The table collects calculated minimum direct gap and electron affinity for 6 films with (11-20) faces. The method was WC, and the program PySCF. All structures had first been relaxed with r2SCAN, and the calculations were then done on them.

```
crystal          crystal structure    film  minimum direct gap (eV)  electron affinity (eV)
Al2SbAs(11-20)                 R3m   8.4 Å                      1.3                   4.095
AlBSb2(11-20)                  R3m   4.0 Å                      1.1                   4.066
Cd2TeS(11-20)                  R3m   8.7 Å                      1.4                   4.064
AlTlAsP(11-20)                P3m1  10.3 Å                      0.7                   4.260
Al2InAs3(11-20)               P3m1   8.2 Å                      1.4                   3.941
CdHgTeSe(11-20)               P3m1   9.1 Å                      1.1                   4.285
```

Looking down the column for electron affinity, we find the largest value for CdHgTeSe(11-20) (4.285 eV) and the smallest for Al2InAs3(11-20) (3.941 eV). By and large, the minimum direct gap falls as the electron affinity rises in this table, so that a larger electron affinity usually means a smaller minimum direct gap. Compare Al2SbAs(11-20) with AlBSb2(11-20). The electron affinity of Al2SbAs(11-20) is 4.095 eV, that of AlBSb2(11-20) 4.066 eV, and yet the minimum direct gap of Al2SbAs(11-20) (1.3 eV) is larger than that of AlBSb2(11-20) (1.1 eV). Compare AlBSb2(11-20) and Cd2TeS(11-20). Their electron affinity is almost equal, at 4.066 eV and 4.064 eV, whereas the minimum direct gap is 1.1 eV for the one and 1.4 eV for the other.